## Table of volume per atom and Fermi velocity for crystals that contain iron

Quantum ESPRESSO was used to calculate the volume per atom and Fermi velocity of 9 crystals that contain iron with PBE, and the results were entered in the table.

```
crystal	structure	volume per atom (Å³)	mean Fermi velocity (×10⁵ m/s)
Fe2NiRu	P4/mmm	12.431	1.864
Fe2Ru	Fmmm	12.779	3.318
FeNi2Si	Heusler	11.329	3.685
FePbO2	P4/mmm	14.294	3.093
Fe2CoPt	P2/m	12.813	2.753
MgFeO2	P4/mmm	10.279	3.954
MnFeNiPt	P4mm	13.374	2.341
FeCo3	Pmm2	11.121	2.208
FeCo2Ni	R-3m	11.106	2.624
```

Of the crystals listed, MgFeO2 had the highest Fermi velocity, 3.954 ×10⁵ m/s, and Fe2NiRu had the lowest Fermi velocity, 1.864 ×10⁵ m/s. The volume per atom of a crystal here gave no useful indication of its Fermi velocity.